Overview of work function and density of states near the Fermi level in films with (001) faces that contain germanium

The table below lists the work function and density of states near the Fermi level of 9 films with (001) faces that contain germanium, all calculated with PBE in CP2K. The structures used here were relaxed beforehand with PBEsol.

| crystal | crystal structure | film | work function (eV) | DOS within 0.2 eV of the Fermi level (states/eV per atom) |
|---|---|---|---|---|
| LaTiGe2(001) | Cmcm | 4.1 Å | 3.1 | 1.3 |
| Hf2W5Si5Ge3(001) | – | 12 Å, Hf at the surface | 3.5 | 0.9 |
| ZrSiGe(001) | C2/c | 6.8 Å | 3.7 | 0.7 |
| TaSiGe(001) | C2 | 6.7 Å | 4.3 | 0.8 |
| FeGe(001) | P2_13 | 4.6 Å | 4.5 | 0.8 |
| NiPdSiGe(001) | P2_1/m | 12.0 Å | 4.6 | 0.4 |
| TiSiGe(001) | P2/c | 12.0 Å | 4.6 | 0.6 |
| Ni2SiGe(001) | P2_1 | 4.6 Å | 4.6 | 0.4 |
| CoNiSiGe(001) | P2_1 | 13.6 Å | 4.8 | 0.4 |

Grouping the rows helps here: the crystals that contain nickel, 3 in all, have a mean density of states near the Fermi level of 0.4 states/eV per atom, and the others have a mean of 0.8 states/eV per atom. Crystals with a higher density of states near the Fermi level tend to have a smaller work function, though not in every case. One exception is FeGe(001). Its density of states near the Fermi level is higher than that of ZrSiGe(001) (0.8 states/eV per atom against 0.7 states/eV per atom), yet its work function is larger (4.5 eV against 3.7 eV).